## Calculated formation energies of crystals of two elements

This section reports formation energies of 10 crystals of two elements, computed with RPA@r2SCAN in VASP 6.6.1. The calculations were performed on structures previously relaxed with r2SCAN. The mean atomic mass requires no calculation beyond the formula of each crystal.

| crystal | structure | formation energy (eV/atom) | mean atomic mass (u) |
|---|---|---|---|
| BP | NiAs type | 0.84 | 20.89 |
| CuW | P4/mmm | 0.41 | 123.69 |
| TaGe | rock salt | 0.07 | 126.79 |
| RuGe | CsCl type | -0.24 | 86.85 |
| NbTe | NiAs type | -0.26 | 110.25 |
| TaAl3 | I4/mmm | -0.36 | 65.47 |
| MoB2 | R-3m | -0.43 | 39.19 |
| GaP | wurtzite | -0.52 | 50.35 |
| NbPt | Pmma | -0.69 | 143.99 |
| TiSi | Pnma | -0.69 | 37.98 |

Within this set, the formation energy does not follow the mean atomic mass in any evident way.